I calculated the change in volume per atom and distance to the site's neighbours of 10 point defects in crystals that contain antimony with PBEsol in the unnamed plane-wave code. The results are in the table.

| crystal | crystal structure | defect | change in volume (%) | mean distance to neighbours (Å) |
|---|---|---|---|---|
| GaSb | zinc blende | Cu-doped, cell of 32 atoms | -1.869 | 2.49 |
| NaCdSb | Pnma | Ga-doped, cell of 24 atoms | -0.511 | 2.81 |
| Mg6CuSb | Amm2 | 2.08% In | -0.329 | 3.10 |
| Al3Ga2SbAs4 | R3m | Si-doped, cell of 40 atoms | -0.236 | 2.43 |
| Ca3Ag3SbAs2 | P-62m | Zn-doped, cell of 54 atoms | 0.096 | 3.14 |
| GdSb | rock salt | 12.5% Mg | 0.351 | 3.19 |
| ZrHf2Ni4Sb4 | I-42m | Rh-doped, cell of 44 atoms | 0.849 | 2.64 |
| In6SbP5 | Cm | Sn-doped, cell of 36 atoms | 1.585 | 2.73 |
| GaIn3Sb4 | I-42m | Pb-doped, cell of 32 atoms | 2.493 | 2.93 |
| GaIn4Sb5 | R3m | 20% Te | 3.651 | 2.91 |

- In this table the distance to the site's neighbours and the change in volume per atom show no clear relation.
- GaIn4Sb5 with 20% Te has the largest change in volume per atom in the table (3.651 %). The smallest change in volume per atom belongs to Cu-doped GaSb (-1.869 %).
- The mean change in volume per atom is 2.576 % for the 3 crystals that contain indium and -0.236 % for the remainder.